Density of states near the Fermi level, defect formation energy and maximum shift of a host atom of point defects in crystals that contain tantalum

The following table holds 8 point defects in crystals that contain tantalum. For each of them the density of states near the Fermi level, defect formation energy and maximum shift of a host atom were calculated with PBEsol, and the program used was Quantum ESPRESSO.

\begin{tabular}{lrrrrr}
\hline
crystal & crystal structure & defect & DOS within 0.4 eV of the Fermi level (states/eV per atom) & defect formation energy (eV) & max. shift of a host atom (Å) \\
\hline
Ta2NbVC4 & Pmm2 & Nb-on-C antisite (site 4 of 4), cell of 32 atoms & 0.4 & 4.82 & 0.67 \\
TiTaC2 & R-3m & Ti vacancy, cell of 31 atoms & 0.3 & 7.67 & 0.07 \\
Ta2AlC & P6\_3/mmc & B interstitial, cell of 33 atoms & 0.4 & 1.92 & 0.26 \\
TaNb2VO8 & Cmm2 & Nb vacancy (site 2 of 2), cell of 23 atoms & 0.3 & 3.20 & 0.29 \\
TaNbAl6 & C2/m & C interstitial, cell of 25 atoms & 0.2 & 1.66 & 0.13 \\
TaNbCN & Amm2 & Nb vacancy (site 1 of 3), cell of 23 atoms & 0.3 & 1.54 & 0.15 \\
TaInSe2 & P-6m2 & Ta-on-Se antisite, cell of 36 atoms & 0.4 & 4.44 & 0.21 \\
TaNb3N4 & P-6m2 & Nb vacancy (site 1 of 2), cell of 31 atoms & 0.3 & 4.01 & 0.15 \\
\hline
\end{tabular}

The maximum shift of a host atom ranges from 0.07 Å for the Ti vacancy in TiTaC2 up to 0.67 Å for the Nb-on-C antisite in Ta2NbVC4. In most of the table, the maximum shift of a host atom grows with the density of states near the Fermi level, so that a higher density of states near the Fermi level tends to come with a larger maximum shift of a host atom. One exception: the Ta-on-Se antisite in TaInSe2 has a higher density of states near the Fermi level than the Nb vacancy in TaNb2VO8 (0.4 states/eV per atom against 0.3 states/eV per atom), while its maximum shift of a host atom is smaller (0.21 Å against 0.29 Å).

The energies below are for neutral defects, with atoms exchanged with the pure elements.